Below are mean nearest-neighbour distance and band gap for 11 crystals of space group R-3. These are calculated values, obtained with rev-vdW-DF2 in VASP 6.6.1.

| crystal | mean nearest-neighbour distance (Å) | band gap (eV) |
|---|---|---|
| Ag2ReCl6 | 2.41 | 0.502 |
| GePTe3 | 2.61 | 0.000 |
| Sn2S3O12 | 1.57 | 2.755 |
| TiNb2Se6 | 2.57 | 0.000 |
| LiCoPO4 | 1.65 | 0.532 |
| MoSn2S6 | 2.47 | 0.000 |
| CoSnO3 | 2.04 | 0.000 |
| TiW2Se6 | 2.54 | 0.000 |
| CrSiSe3 | 2.35 | 0.690 |
| CrSiS3 | 2.22 | 0.571 |
| CrSiTe3 | 2.54 | 0.404 |

Crystals with a larger band gap mostly have a smaller mean nearest-neighbour distance. Ag2ReCl6 and CoSnO3 go against this tendency. Ag2ReCl6 has the larger band gap of the two (0.502 eV against 0.000 eV). Yet its mean nearest-neighbour distance is larger: 2.41 Å against 2.04 Å. Down the group, with only one element changed, the band gap changes direction along the way: CrSiS3 0.571 eV, CrSiSe3 0.690 eV, CrSiTe3 0.404 eV. The mean band gap is 1.109 eV for crystals that contain sulfur, of which there are 3. For the rest it is 0.266 eV.